# Crystals that contain phosphorus: effective hole mass, density and minimum direct gap

Each of the 13 crystals that contain phosphorus below appears with its effective hole mass, density and minimum direct gap, computed with r2SCAN in VASP.

```
crystal,structure,hole mass (mₑ),density (g/cm³),minimum direct gap (eV)
Al4P3N,R3m,0.41,2.5,0.9
AlB2P3,I-4m2,0.31,2.7,1.0
Al2PN,Pmc2_1,0.45,2.8,1.2
SrPH,R3m,0.35,3.2,2.0
Al3As2P,I-4m2,0.30,3.3,2.2
Al7Sb2As2P3,R3m,0.28,3.4,1.1
Al8Ga2Sb5AsP4,C2,0.23,3.9,1.1
InSnPS6,R3,0.69,4.0,1.2
B3AsPN,P3m1,0.27,4.0,0.4
CaZn2P2,P-3m1,0.24,4.1,1.4
AlGa3SbP3,Pmm2,0.22,4.2,1.1
AlIn7AsP7,Pm,0.20,4.6,1.1
ScPdP,half-Heusler,0.22,5.7,1.2
```

There is a tendency for the effective hole mass to be smaller where the density is higher. This does not hold for InSnPS6 and AlB2P3. The density of InSnPS6 is higher (4.0 g/cm³ against 2.7 g/cm³), while its effective hole mass is larger (0.69 mₑ against 0.31 mₑ). Split by whether they contain nitrogen, the crystals give mean values of density of 3.1 g/cm³ for the 3 that do and 3.9 g/cm³ for those that do not.

Some of these crystals exist only on paper, and calculations like these cannot tell which of them can be made.